Calculated values of minimum direct gaps are reported here for 13 crystals that contain selenium. They were obtained with FLEUR at the WC level. The crystal structures had previously been relaxed with PBEsol. Unlike the other columns, the mean atomic mass is obtained from the formula alone and not from the calculations.

\begin{tabular}{lrr}
\hline
crystal & minimum direct gap (eV) & mean atomic mass (u) \\
\hline
MgSe (wurtzite) & 2.50 & 51.64 \\
K5AgSe3 (P-62m) & 1.15 & 60.03 \\
NaGaSe2 (I4/mcm) & 1.61 & 62.66 \\
Ca2TeSe (R3m) & 2.52 & 71.68 \\
ZnSe (P6\_3mc) & 1.22 & 72.18 \\
NaInSe2 (R-3m) & 1.20 & 73.94 \\
MgCd2Se3 (I-4m2) & 1.04 & 81.01 \\
Zn2TeSe (P-4m2) & 0.90 & 84.33 \\
BaTiSe3 (P3m1) & 0.63 & 84.42 \\
TaCu3Se4 (P-43m) & 1.93 & 85.93 \\
GePbSeS (R3m) & 0.17 & 97.72 \\
HgPbSe2 (P3m1) & 0.54 & 141.43 \\
Pb2TeSe (P-4m2) & 0.70 & 155.24 \\
\hline
\end{tabular}

There is a general tendency for the minimum direct gap to decrease as the mean atomic mass increases. TaCu3Se4 and K5AgSe3 depart from this trend: TaCu3Se4 has the higher mean atomic mass (85.93 u against 60.03 u), yet its minimum direct gap is larger (1.93 eV against 1.15 eV).